# Calculated minimum optical phonon frequency, maximum zone-centre phonon frequency without LO shift and volume per atom for crystals of space group P3m1

We ran r2SCAN calculations in the unnamed plane-wave code for 11 crystals of space group P3m1. The table shows the resulting minimum optical phonon frequency, maximum zone-centre phonon frequency without LO shift and volume per atom. The column for mean atomic mass comes from the formula alone.

| crystal | min. optical phonon at Γ (cm⁻¹) | max. phonon at Γ, no LO shift (cm⁻¹) | volume per atom (Å³) | mean atomic mass (u) |
|---|---|---|---|---|
| TiTaCN | 203.0 | 739.8 | 10.4 | 64 |
| Al5InN6 | 78.9 | 867.6 | 11.2 | 28 |
| Ta3MoC2 | 74.3 | 657.8 | 13.5 | 110 |
| AgRh2Ru | 62.9 | 252.7 | 14.5 | 104 |
| TiTaMo | 162.2 | 217.3 | 16.7 | 108 |
| ZnBeTeSe | 62.8 | 500.4 | 22.7 | 70 |
| ZnHgSeS | 14.7 | 313.7 | 24.3 | 94 |
| Zn4Te2SeS | 36.9 | 305.8 | 24.8 | 78 |
| Cd3SeS2 | 33.0 | 291.4 | 26.5 | 80 |
| Al5GaSb6 | 33.2 | 331.6 | 29.4 | 78 |
| CdSnTeSe | 45.3 | 149.1 | 34.0 | 109 |

- On the whole, the minimum optical phonon frequency is lower in crystals whose volume per atom is larger.
- The tendency does not hold for CdSnTeSe compared with ZnHgSeS. CdSnTeSe has the larger volume per atom, 34.0 Å³ against 24.3 Å³. Its minimum optical phonon frequency of 45.3 cm⁻¹ is still higher than the 14.7 cm⁻¹ of ZnHgSeS.
- The largest volume per atom in the table belongs to CdSnTeSe, at 34.0 Å³. The smallest belongs to TiTaCN, at 10.4 Å³.
- The mean volume per atom is 26.5 Å³ for the 5 crystals that contain selenium. It is 15.9 Å³ for all other entries.